Computed values for crystals that contain strontium: minimum direct gap and shear modulus

Using SIESTA with WC, the minimum direct gap and shear modulus were calculated for 9 crystals that contain strontium, and the results are gathered in the table. Unlike the other columns, the mean atomic mass comes from the formula alone rather than from the calculations.

| crystal | minimum direct gap (eV) | mean atomic mass (u) | shear modulus (GPa) |
|---|---|---|---|
| BaSrHf2O6 (Fm-3m) | 3.56 | 67.79 | 111 |
| Sr3ZrTi2O9 (P-3m1) | 2.38 | 39.59 | 110 |
| Sr2TiO4 (I4/mmm) | 2.14 | 41.01 | 84 |
| SrS2 (I4/mcm) | 1.88 | 50.58 | 31 |
| Sr2ZrPbO6 (P4/mmm) | 1.79 | 56.97 | 77 |
| Sr2TiPbO6 (Fm-3m) | 1.70 | 52.63 | 71 |
| Sr2AsBr (R-3m) | 1.42 | 82.52 | 19 |
| SrSe2 (I4/mcm) | 1.36 | 81.85 | 26 |
| SrLi4N2 (I4_1/amd) | 1.17 | 20.48 | 32 |

The minimum direct gap and the shear modulus tend to rise together, with a larger minimum direct gap generally accompanied by a higher shear modulus. Still, there are departures from the trend, such as SrS2 and Sr2TiPbO6. Here SrS2 has the larger minimum direct gap, at 1.88 eV against 1.70 eV, while its shear modulus is lower, at 31 GPa against 71 GPa. Among these crystals, BaSrHf2O6 has the highest shear modulus at 111 GPa, while Sr2AsBr has the lowest at 19 GPa.